Calculated mean nearest-neighbour distance and maximum atomic spin moment for crystals of space group P3m1

Mean nearest-neighbour distance and maximum atomic spin moment were calculated for 10 crystals of space group P3m1 with PBE in VASP and are collected below.

\begin{tabular}{lrr}
\hline
crystal & mean nearest-neighbour distance (Å) & max. spin moment of an atom (μB) \\
\hline
Mn5HgTe6 & 2.77 & 4.36 \\
InCoAu2Bi & 2.76 & 1.75 \\
FeNiTeSe & 2.58 & 2.36 \\
Co8Pd3Ir3 & 2.56 & 1.92 \\
Co8Ag3Ir3 & 2.55 & 1.79 \\
Zr2NbMn8Al & 2.50 & 1.31 \\
TiVCrN3 & 2.07 & 2.40 \\
Zn3Cd2CuO6 & 2.03 & 0.39 \\
MgMnO2 & 2.01 & 4.38 \\
BeNiO2 & 1.72 & 1.48 \\
\hline
\end{tabular}

Range of maximum atomic spin moment: from 0.39 μB for Zn3Cd2CuO6 to 4.38 μB for MgMnO2. Mean nearest-neighbour distance versus maximum atomic spin moment: no discernible pattern. Mn5HgTe6 and MgMnO2 match closely in maximum atomic spin moment (4.36 μB vs 4.38 μB) while differing in mean nearest-neighbour distance (2.77 Å vs 2.01 Å). 3 crystals contain manganese. Their mean maximum atomic spin moment is 3.35 μB, against 1.73 μB for the rest.